# Calculated density, band gap and volume per atom for crystals of space group Fd-3m that contain oxygen

Calculated here with PBEsol in SIESTA: density, band gap and volume per atom of 13 crystals of space group Fd-3m that contain oxygen, one row per crystal.

| crystal | density (g/cm³) | band gap (eV) | volume per atom (Å³) |
|---|---|---|---|
| LiNiO2 | 4.9 | 0.0 | 8.264 |
| Ni3O4 | 6.2 | 0.0 | 9.180 |
| CO2 | 2.3 | 4.4 | 10.674 |
| MoO2 | 6.4 | 0.0 | 11.092 |
| Ta2Cd2O7 | 8.3 | 2.0 | 12.701 |
| LiReO4 | 5.2 | 4.0 | 13.774 |
| NaOs2O6 | 6.5 | 0.0 | 14.201 |
| KOs2O6 | 6.7 | 0.0 | 14.277 |
| RbOs2O6 | 7.2 | 0.0 | 14.345 |
| KAlO2 | 2.5 | 2.9 | 16.219 |
| RbAlO2 | 3.6 | 3.3 | 16.451 |
| CsAlO2 | 4.7 | 4.3 | 16.875 |
| GeO2 | 2.7 | 2.1 | 21.531 |

Down one group of the periodic table: KAlO2 2.9 eV, RbAlO2 3.3 eV, CsAlO2 4.3 eV. The band gap goes up with each step. Crystals with a larger band gap tend to have a lower density, though not in every case. An exception is Ta2Cd2O7 against LiNiO2. Its band gap is larger (2.0 eV against 0.0 eV), yet its density is higher (8.3 g/cm³ against 4.9 g/cm³).